Table of minimum optical phonon frequency and formation energy, calculated with PBEsol in VASP 6.6.1, covering 13 crystals of space group I-4m2. The mean atomic mass needs no calculation beyond the formula.

| crystal | min. optical phonon at Γ (cm⁻¹) | mean atomic mass (u) | formation energy (eV/atom) |
|---|---|---|---|
| MgHg4Se5 | 19 | 122.15 | −0.3954 |
| Cd4HgSe5 | 23 | 104.51 | −0.4850 |
| In2CuAsTe2 | 42 | 103.88 | −0.2117 |
| SrCuAuGe2 | 32 | 98.68 | −0.4604 |
| Ga4InSb3As2 | 33 | 90.88 | −0.1316 |
| SrNiAgAs2 | 37 | 80.81 | −0.4916 |
| GaIn2As2P | 55 | 80.03 | −0.2215 |
| Ga2InB2As5 | 47 | 65.05 | 0.0450 |
| NaLu2CuO4 | 75 | 62.56 | −2.6639 |
| YNbO4 | −158 | 40.97 | −3.1826 |
| SnBN2Cl | 163 | 38.60 | −0.3017 |
| TiSiSn2O8 | 74 | 36.78 | −2.1968 |
| Si4SnC5 | 140 | 29.11 | 0.0076 |

The minimum optical phonon frequency broadly runs against the mean atomic mass: a higher mean atomic mass usually comes with a lower minimum optical phonon frequency. The trend fails for In2CuAsTe2 and YNbO4. Although the mean atomic mass of In2CuAsTe2 is higher (103.88 u, against 40.97 u), its minimum optical phonon frequency is higher, at 42 cm⁻¹ against −158 cm⁻¹.

Frequencies listed as negative are imaginary. Where they occur, the structure is not stable in this form.